### Calculated density of states near the Fermi level, volume per atom and density for crystals of space group P3m1

The table lists density of states near the Fermi level, volume per atom and density for 14 crystals of space group P3m1, calculated with PBEsol in VASP. The mean atomic mass in the table comes from the formula of each crystal rather than from the calculations.

```
crystal	mean atomic mass (u)	DOS within 0.2 eV of the Fermi level (states/eV per atom)	volume per atom (Å³)	density (g/cm³)
WMo	140	0.783	15.9	14.57
B3AsN2	23	0.104	8.2	4.58
AgPt	151	0.712	15.6	16.10
InCuSnBi	127	0.502	24.5	8.57
GeC	42	0.191	12.4	5.67
AlIn2SbN2	68	0.249	17.9	6.28
InCu2Au2	127	0.292	16.0	13.21
Si3Sn5	85	0.161	28.6	4.92
LiMgGa2Ge2	53	0.291	18.0	4.87
Hf3Ti3C4	73	0.381	13.5	8.95
Mn3PtRu2Sb3	103	0.678	18.3	9.37
TaGaGeC	84	0.378	15.8	8.81
BaCd2SbP	103	0.038	28.3	6.05
Hg2PCl	117	0.156	27.9	6.95
```

The highest density of states near the Fermi level in the table belongs to WMo (0.783 states/eV per atom), the lowest to BaCd2SbP (0.038 states/eV per atom). Crystals with a higher density tend to have a higher density of states near the Fermi level as well, though not in every case. The comparison of Hg2PCl with LiMgGa2Ge2 runs against the tendency: the density of Hg2PCl is higher (6.95 g/cm³ against 4.87 g/cm³), whereas its density of states near the Fermi level is lower (0.156 states/eV per atom against 0.291 states/eV per atom).